The table below lists the maximum atomic spin moment and formation energy of 14 crystals of space group P6_3/mmc, all calculated with PBE+U in VASP 6.6.1. Whether all of these crystals can actually be made is not shown by calculations of this kind, and some of them exist only on paper.

| crystal | max. spin moment of an atom (μB) | formation energy (eV/atom) |
|---|---|---|
| SrEu2Ti3O9 | 6.70 | -3.50 |
| EuCu9Ag2 | 6.70 | -0.03 |
| Rb3Mn2ZnF9 | 4.66 | -2.94 |
| Mg4GaFeO7 | 4.33 | -2.59 |
| Ba3FeIr2O9 | 4.21 | -2.17 |
| K3Co2F9 | 3.23 | -2.63 |
| Ba3CrRh2O9 | 2.77 | -2.26 |
| GaTlCo4O7 | 2.69 | -1.43 |
| Rb2CrSn3O9 | 2.08 | -1.92 |
| RbV3Ge2O9 | 1.89 | -2.37 |
| Ba3NiP2O9 | 1.83 | -2.68 |
| Ba3NiOs2O9 | 1.82 | -2.23 |
| Ba3NiRe2O9 | 1.82 | -2.46 |
| Ga2Ni2O5 | 1.70 | -1.48 |

Judging from these values, maximum atomic spin moment and formation energy are not related in any evident manner. Of all the entries, EuCu9Ag2 reaches the highest formation energy and SrEu2Ti3O9 the lowest formation energy, at -0.03 eV/atom and -3.50 eV/atom respectively.